# Net spin moments per atom of crystals of space group P4mm

For this exercise we take 10 crystals of space group P4mm and tabulate their net spin moments per atom, values that were calculated with PBE using GPAW. The calculations were done on structures relaxed beforehand with a separate method, PBEsol. The mean atomic mass in the table is not a result of the calculations but follows directly from the formula.

```
crystal	mean atomic mass (u)	net moment per atom (μB)
Na2Mn2SbAs	59	0.000
Mn2Au2SbAs	117	0.053
Li4Mn4As3P	42	0.000
Co3Ni3Ru2	69	0.676
Co3Ni3Cu2	60	0.821
Mn2FeCoNi2Pt2	92	1.680
Mn3Co3Sn2	72	1.326
Fe4SbAs	70	1.175
Na4Mn4As3P	47	0.000
Fe2Co3Pd3	76	1.457
```

As a rule, though not without exceptions, a larger net spin moment per atom goes together with a higher mean atomic mass in this table. Mn3Co3Sn2 and Mn2Au2SbAs go against this tendency. Mn3Co3Sn2 has the larger net spin moment per atom (1.326 μB against 0.053 μB), yet its mean atomic mass is lower: 72 u against 117 u. Taking the 3 crystals that contain iron as one group, we find a mean net spin moment per atom of 1.437 μB, and for all other crystals 0.411 μB.